# Calculated distance to the site's neighbours, density of states near the Fermi level and substitution energy of niobium-doped crystals

We calculated the distance to the site's neighbours, density of states near the Fermi level and substitution energy of 11 niobium-doped crystals with PBEsol, using the unnamed code, and collect the results in the table below.

| crystal | crystal structure | defect | mean distance to neighbours (Å) | DOS within 0.4 eV of the Fermi level (states/eV per atom) | substitution energy (eV) |
|---|---|---|---|---|---|
| HfPt3 | P6_3/mmc | Nb-doped, cell of 32 atoms | 2.8010 | 0.27 | 2.1 |
| ZrHf2Ti2N5 | C2/m | Nb-doped, cell of 30 atoms | 2.2479 | 0.37 | 1.2 |
| Hf3P2 | Pnma | Nb-doped, cell of 40 atoms | 2.6396 | 0.46 | 0.6 |
| Ti3AlC | Pm-3m | Nb-doped, cell of 40 atoms | 2.1372 | 0.68 | 0.6 |
| VWN2 | Pmm2 | Nb-doped, cell of 32 atoms | 2.1538 | 0.44 | 0.4 |
| ZrHf2C2 | R-3m | Nb-doped, cell of 35 atoms | 2.3095 | 0.48 | 0.3 |
| TaWMo | I4mm | Nb-doped, cell of 27 atoms | 2.9505 | 0.46 | 0.2 |
| Ti2Sn | P6_3/mmc | Nb-doped, cell of 36 atoms | 3.0052 | 0.90 | 0.2 |
| RuMo | WC type | Nb-doped, cell of 36 atoms | 2.7532 | 0.96 | 0.0 |
| AgMo | P2_1/m | Nb-doped, cell of 32 atoms | 2.8551 | 0.56 | -0.4 |
| Cr2WP3 | P-6m2 | Nb-doped, cell of 24 atoms | 2.4201 | 0.55 | -0.5 |

The density of states near the Fermi level and the substitution energy are inversely correlated: where the density of states near the Fermi level is higher, the substitution energy is usually lower. For Nb-doped Ti3AlC and Nb-doped TaWMo the trend is reversed: Nb-doped Ti3AlC has the higher density of states near the Fermi level of the two (0.68 states/eV per atom against 0.46 states/eV per atom), while its substitution energy is higher (0.6 eV against 0.2 eV).

The same kind of exception also holds for Nb-doped Ti2Sn and Nb-doped Cr2WP3, where the density of states near the Fermi level of Nb-doped Ti2Sn (0.90 states/eV per atom) is higher than that of Nb-doped Cr2WP3 (0.55 states/eV per atom), although the substitution energy of Nb-doped Ti2Sn (0.2 eV) is higher than the -0.5 eV of Nb-doped Cr2WP3. A mean substitution energy of 1.1 eV is found for the 4 crystals that contain hafnium, and one of 0.1 eV for all others. Values of the substitution energy span the interval between -0.5 eV, found for Nb-doped Cr2WP3, and 2.1 eV, found for Nb-doped HfPt3.